This table holds calculated gap between filled and empty levels and maximum shift of a host atom for 10 point defects in crystals that contain silicon. The method was PBE, and the program was VASP.

```
crystal	crystal structure	defect	gap between filled and empty levels (eV)	max. shift of a host atom (Å)
Si7Sn	Pm	Si vacancy (site 5 of 14), cell of 31 atoms	0.000	2.28
Mg2SiGeN4	Pc	Ge-on-N antisite (site 2 of 4), cell of 32 atoms	0.495	0.62
ScTaSi2O8	I-4m2	Si vacancy (site 1 of 2), cell of 35 atoms	2.077	0.61
Si2Sn	P3m1	Sn-on-Si antisite (next to 1 Si and 3 Sn), cell of 24 atoms	0.000	0.21
Mg4SiGeO8	P3m1	Ge-on-Mg antisite (site 1 of 2), cell of 28 atoms	2.103	0.20
RuSi	P2_13	Ru vacancy, cell of 31 atoms	0.000	0.17
Si3Ge3N8	R3	Si-on-Ge antisite, cell of 28 atoms	2.845	0.10
VCoSi	half-Heusler	V-on-Co antisite, cell of 24 atoms	0.000	0.08
SiC	R3m	C vacancy (site 4 of 5), cell of 39 atoms	0.094	0.07
Si2GeSn	P3m1	Si-on-Ge antisite, cell of 36 atoms	0.000	0.05
```

Of all entries, the Si vacancy in Si7Sn shows the largest maximum shift of a host atom, 2.28 Å. At the other end is the Si-on-Ge antisite in Si2GeSn, with 0.05 Å. Sorting by gap between filled and empty levels does not sort the maximum shift of a host atom in any clear way. Among the 3 crystals that contain tin, the mean maximum shift of a host atom is 0.85 Å. Among the others it is 0.26 Å.